### Fermi velocities across crystals of three elements

The table lists the Fermi velocities of 11 crystals of three elements, calculated with LAK in VASP 6.6.1. The geometries were not optimised in these runs but taken from relaxations performed with r2SCAN. The mean atomic mass column follows from the formulas and is not an outcome of the calculations.

| crystal | structure | mean atomic mass (u) | mean Fermi velocity (×10⁵ m/s) |
|---|---|---|---|
| HfWN2 | P-6m2 | 97.59 | 2.8 |
| ZrTiC | R3m | 50.37 | 3.3 |
| Hf2SiC | Imm2 | 99.27 | 3.4 |
| InAuTe2 | R3m | 141.75 | 4.1 |
| CrMoN2 | P-3m1 | 43.99 | 4.5 |
| ZrHfSi2 | Pmmm | 81.47 | 4.7 |
| ZrNbSi2 | Pmmm | 60.08 | 5.7 |
| NbMoN2 | P-3m1 | 54.22 | 5.9 |
| HgPbTe2 | R-3m | 165.75 | 6.1 |
| Si2GeC | C2/m | 35.20 | 7.7 |
| Li2InAg | F-43m | 59.14 | 11.1 |

Comparing Fermi velocity with mean atomic mass across the table reveals no clear trend. The Fermi velocity ranges from 2.8 ×10⁵ m/s for HfWN2 to 11.1 ×10⁵ m/s for Li2InAg. For the 3 crystals that contain hafnium, the Fermi velocity averages 3.6 ×10⁵ m/s. The remaining crystals average 6.0 ×10⁵ m/s.